For each of 10 crystals of space group Imm2 that contain selenium, the table gives the density and maximum zone-centre phonon frequency without LO shift as calculated with PET-OMat-S in UPET 0.3.1.

| crystal | density (g/cm³) | max. phonon at Γ, no LO shift (cm⁻¹) |
|---|---|---|
| Be4CdSe4S | 4.4 | 580.9 |
| Al2Se2S | 3.2 | 471.5 |
| Ga2Se2S | 4.3 | 366.3 |
| In2Se2S | 4.6 | 326.4 |
| Cd3Pb2SeS4 | 5.2 | 253.0 |
| Cd5Se4S | 5.2 | 252.8 |
| Cu2GeSe3 | 5.4 | 251.6 |
| ScSbTe2Se | 5.7 | 217.8 |
| MgSn2Pb2Se5 | 6.5 | 200.6 |
| Sn3TeSeS | 5.7 | 163.1 |

Of the crystals listed, MgSn2Pb2Se5 has the highest density (6.5 g/cm³) and Al2Se2S the lowest density (3.2 g/cm³). On the whole, a higher maximum zone-centre phonon frequency without LO shift goes with a lower density. Compare Be4CdSe4S with Al2Se2S: the maximum zone-centre phonon frequency without LO shift is 580.9 cm⁻¹ for Be4CdSe4S and 471.5 cm⁻¹ for Al2Se2S, so higher for Be4CdSe4S, whereas the density of Be4CdSe4S, 4.4 g/cm³, is higher than that of Al2Se2S, 3.2 g/cm³.